The values in the following table, the maximum zone-centre phonon frequency without LO shift and Young's modulus of 8 crystals of space group P4/mmm, were obtained from LDA calculations in the unnamed plane-wave code.

| crystal | max. phonon at Γ, no LO shift (cm⁻¹) | Young's modulus (GPa) |
|---|---|---|
| LaScAl2O6 | 913.50 | 337.46 |
| Cs2TaNbO6 | 691.04 | 320.85 |
| FeCo2Ni | 295.72 | 301.13 |
| ZnCo6GeC2 | 820.87 | 285.65 |
| CaSn2PbO6 | 809.79 | 232.22 |
| MnZnS2 | 286.67 | 131.33 |
| Sc2GaCo | 275.60 | 116.54 |
| CsPbBr2Cl | 152.85 | 26.15 |

On the whole, the Young's modulus is higher where the maximum zone-centre phonon frequency without LO shift is higher, although the rule is not strict. Not every pair fits, however. Compared with Cs2TaNbO6, ZnCo6GeC2 has the higher maximum zone-centre phonon frequency without LO shift, 820.87 cm⁻¹ against 691.04 cm⁻¹, and still its Young's modulus of 285.65 GPa is lower than the 320.85 GPa of Cs2TaNbO6. CaSn2PbO6 and FeCo2Ni likewise break the trend: CaSn2PbO6 has the higher maximum zone-centre phonon frequency without LO shift (809.79 cm⁻¹ against 295.72 cm⁻¹), yet its Young's modulus of 232.22 GPa is lower than the 301.13 GPa found for FeCo2Ni. The maximum zone-centre phonon frequency without LO shift ranges from 152.85 cm⁻¹ for CsPbBr2Cl up to 913.50 cm⁻¹ for LaScAl2O6.